### Mean nearest-neighbour distance and density of selected crystals of four elements

For 9 crystals of four elements we give the mean nearest-neighbour distance and density. All values were computed with r2SCAN+D3(BJ) using the unnamed plane-wave code.

| crystal | mean nearest-neighbour distance (Å) | density (g/cm³) |
|---|---|---|
| BaBiClO2 (Cmcm) | 2.50 | 6.353 |
| H4CN2O (P2_1/c) | 1.09 | 1.444 |
| NbPtSe2S2 (P2/m) | 2.47 | 6.597 |
| VW3Te4S4 (Pm) | 2.50 | 7.795 |
| BaSrTi2O6 (Cm) | 2.07 | 5.621 |
| Al4TeSeC2 (R3m) | 2.10 | 3.963 |
| TiNbSi3Ge (C2) | 2.55 | 5.705 |
| ZrTiSe3S3 (Pm) | 2.39 | 4.635 |
| Zn6P3BrCl2 (P31m) | 2.33 | 3.926 |

Where the density is higher, the mean nearest-neighbour distance is mostly larger too. Compare NbPtSe2S2 with TiNbSi3Ge: the density is 6.597 g/cm³ and 5.705 g/cm³ respectively, so NbPtSe2S2 has the higher density, yet its mean nearest-neighbour distance is smaller (2.47 Å against 2.55 Å). BaSrTi2O6 and Zn6P3BrCl2 are a further exception. BaSrTi2O6 has the higher density (5.621 g/cm³ against 3.926 g/cm³), yet its mean nearest-neighbour distance of 2.07 Å is smaller than that of Zn6P3BrCl2, which is 2.33 Å. For the 3 crystals that contain sulfur, the mean density is 6.342 g/cm³. The remaining crystals give 4.502 g/cm³. VW3Te4S4 has the highest density in the table (7.795 g/cm³) and H4CN2O the lowest (1.444 g/cm³).